Computed formation energy, maximum zone-centre phonon frequency without LO shift and density across crystals of space group Cmmm

For this exercise we computed the formation energy, maximum zone-centre phonon frequency without LO shift and density of 12 crystals of space group Cmmm with MACE-MPA-0, using MACE, and collected the results in the following table. The column with the mean atomic mass is derived from the formula and does not come from the calculations.

| crystal | mean atomic mass (u) | formation energy (eV/atom) | max. phonon at Γ, no LO shift (cm⁻¹) | density (g/cm³) |
|---|---|---|---|---|
| Ga2CdBi2 | 134 | 0.119 | 140.79 | 8.1 |
| Zr2InCoAu | 111 | -0.493 | 223.76 | 9.6 |
| Hf2TiN | 105 | -0.823 | 465.51 | 10.7 |
| TaAlCo | 89 | -0.196 | 335.39 | 10.4 |
| Co3Ni2Pd5 | 83 | 0.053 | 208.25 | 10.3 |
| ZrHfNi8As4 | 74 | -0.526 | 278.55 | 9.1 |
| Co3Ru | 69 | 0.156 | 207.95 | 9.8 |
| Al4Ni3Pt | 60 | -0.723 | 354.51 | 7.8 |
| Fe14CoNi | 56 | 0.005 | 264.80 | 7.9 |
| HfTiS2O2 | 54 | -2.177 | 601.18 | 5.7 |
| TiNbAl2 | 49 | -0.374 | 285.66 | 4.9 |
| TiCO4 | 21 | -1.114 | 823.29 | 4.0 |

Of all the crystals here, TiCO4 has the highest maximum zone-centre phonon frequency without LO shift (823.29 cm⁻¹), while Ga2CdBi2 has the lowest (140.79 cm⁻¹). On the whole, the formation energy falls as the maximum zone-centre phonon frequency without LO shift rises: where the maximum zone-centre phonon frequency without LO shift is higher, the formation energy is usually lower.

You can see an exception in TaAlCo and Zr2InCoAu: TaAlCo has the higher maximum zone-centre phonon frequency without LO shift of the two, 335.39 cm⁻¹ compared with 223.76 cm⁻¹, and still its formation energy (-0.196 eV/atom) is higher than that of Zr2InCoAu (-0.493 eV/atom). Grouping the crystals gives the following means for the maximum zone-centre phonon frequency without LO shift: 543.91 cm⁻¹ for the 4 that contain titanium, and 251.75 cm⁻¹ for the remainder.